For 10 crystals that contain manganese, the net spin moments per atom were calculated with r2SCAN, using VASP 6.6.1. The results are given in the following table. Structural relaxation had been carried out earlier with PBE, not with the method of these calculations. The mean atomic mass requires no calculation of the kind described here. It is fixed by the formula.

| crystal | mean atomic mass (u) | net moment per atom (μB) |
|---|---|---|
| MnCr2O4 (spinel) | 31.85 | 0.1 |
| MnS (NiAs type) | 43.50 | 0.0 |
| Mn3PdN (P-4m2) | 57.05 | 0.0 |
| Mn3AgN (Pm-3m) | 57.34 | 2.2 |
| MnCo7 (Cmm2) | 58.43 | 2.0 |
| MnFeAs (P-62m) | 61.90 | 1.6 |
| MnFe6Pt (Cmmm) | 73.14 | 2.5 |
| MnFe4Ni3Pt2 (Pm) | 84.46 | 1.8 |
| Mn2BiCl (P-6m2) | 88.58 | 0.0 |
| Mn2CdTe3 (P-3m1) | 100.85 | 0.0 |

A mean net spin moment per atom of 2.0 μB is found for the 3 crystals that contain iron, and one of 0.6 μB for the others. In this table the net spin moment per atom and the mean atomic mass show no clear relation.